**Calculated electron affinity, ionisation energy and minimum direct gap for films with (110) faces**

We calculated the electron affinity, ionisation energy and minimum direct gap of 6 films with (110) faces with optB88-vdW, using SIESTA. The table shows the results. Before these calculations, the structures were relaxed with a different method, r2SCAN.

| crystal | crystal structure | film | electron affinity (eV) | ionisation energy (eV) | minimum direct gap (eV) |
|---|---|---|---|---|---|
| Ba2MgSO6(110) | Fm-3m | 8.2 Å | 3.629 | 4.77 | 1.1 |
| Al4CO4(110) | Cmc2_1 | 9.6 Å | 4.153 | 4.32 | 0.2 |
| SiGe(110) | zinc blende | 7.9 Å, H-capped | 3.323 | 4.71 | 1.4 |
| InSb(110) | zinc blende | 9.2 Å | 3.839 | 4.58 | 0.8 |
| Rb2SiF6(110) | Fm-3m | 9.1 Å | 1.258 | 8.13 | 6.9 |
| ZnSnSb2(110) | I-42d | 4.4 Å | 4.290 | 4.85 | 0.8 |

As a tendency, the minimum direct gap increases with the ionisation energy, so crystals with a higher ionisation energy mostly show a larger minimum direct gap. ZnSnSb2(110) goes against this tendency: its ionisation energy is higher than that of SiGe(110) (4.85 eV against 4.71 eV), yet its minimum direct gap is smaller (0.8 eV against 1.4 eV). The ionisation energy of Rb2SiF6(110), 8.13 eV, is the highest value in the table, and that of Al4CO4(110), 4.32 eV, is the lowest.